For 15 crystals that contain rhodium, UPET 0.3.1 calculations at the PET-OMat-S level give the volume per atom and density shown below.

| crystal | volume per atom (Å³) | density (g/cm³) |
|---|---|---|
| Ti2Al2CoNiRh2 (Cmmm) | 13.586 | 7.23 |
| Ti2GaRh (Pmmm) | 15.311 | 7.28 |
| MnFeRh2 (Heusler) | 13.938 | 9.43 |
| Al4NiCuRhRu (Pmm2) | 13.113 | 6.87 |
| NiPd2Rh (Pmm2) | 14.016 | 11.09 |
| CoCu4Ag2Rh (P4/nmm) | 13.573 | 9.66 |
| Al8CoCuPtRh (Cmmm) | 16.552 | 5.32 |
| Co4NiRh2 (Imm2) | 11.918 | 9.96 |
| NbCo2Rh (P4/mmm) | 13.068 | 9.96 |
| LiRh2As (Heusler) | 13.030 | 9.16 |
| AlCo2Rh (Pmmm) | 12.360 | 8.32 |
| Al6Cu2Rh (C2/m) | 16.553 | 4.37 |
| Pt7Rh3 (P3m1) | 15.257 | 18.22 |
| Rh3Te8 (R-3) | 25.164 | 7.98 |
| LuRh2 (cubic Laves) | 17.305 | 12.18 |

Here density says little about volume per atom. The density follows from the mean atomic mass over the volume per atom, times 1.6605 to convert from u/Å³ to g/cm³. Of all entries, Rh3Te8 has the largest volume per atom (25.164 Å³) and Co4NiRh2 the smallest (11.918 Å³).